Films with (110) faces: band gap, mean nearest-neighbour distance and electron affinity

This page collects calculated band gap, mean nearest-neighbour distance and electron affinity for 14 films with (110) faces. The calculations used PBEsol in CP2K 2026.2.

\begin{tabular}{lrrrrr}
\hline
crystal & crystal structure & film & band gap (eV) & mean nearest-neighbour distance (Å) & electron affinity (eV) \\
\hline
ZnMoO4(110) & P2/c & 10.8 Å & 2.180 & 1.834 & 6.06 \\
TiSnS4(110) & Imma & 7.6 Å & 0.514 & 2.403 & 5.73 \\
ZnO(110) & P4\_2/mnm & 9.8 Å & 1.079 & 1.911 & 4.98 \\
NbNO(110) & I4\_1md & 8.4 Å & 1.854 & 1.887 & 4.77 \\
CdGeAs2(110) & I-42d & 6.3 Å & 0.357 & 2.488 & 4.56 \\
YAsO4(110) & I4\_1/amd & 10.0 Å & 3.191 & 1.815 & 4.47 \\
GeS2(110) & I-42d & 9.8 Å & 1.916 & 2.187 & 4.40 \\
InP(110) & zinc blende & 16.9 Å & 0.917 & 2.544 & 4.38 \\
LaVO4(110) & I4\_1/amd & 7.9 Å & 2.863 & 1.835 & 4.24 \\
SrC2(110) & I4/mmm & 11.6 Å & 1.480 & 1.760 & 3.15 \\
AlPO4(110) & C222\_1 & 5.1 Å & 5.676 & 1.587 & 2.97 \\
KCl(110) & – & 9 Å, K at the surface & 4.374 & 3.047 & 1.41 \\
SrF2(110) & fluorite & 12.2 Å & 5.782 & 2.464 & 0.75 \\
CsKCl2(110) & – & 9 Å, Cs at the surface & 3.983 & 3.106 & 0.71 \\
\hline
\end{tabular}

Where the band gap is larger, the electron affinity is usually smaller. ZnMoO4(110) and InP(110) go against this tendency. ZnMoO4(110) has the larger band gap (2.180 eV against 0.917 eV), but its electron affinity is larger (6.06 eV against 4.38 eV). Another exception is YAsO4(110) compared with SrC2(110). The larger band gap belongs to YAsO4(110), with 3.191 eV versus 1.480 eV for SrC2(110). The electron affinity of YAsO4(110) is still larger, at 4.47 eV versus 3.15 eV for SrC2(110). Compare AlPO4(110) and SrF2(110). The band gap is almost equal (5.676 eV and 5.782 eV). The electron affinity is clearly different (2.97 eV and 0.75 eV).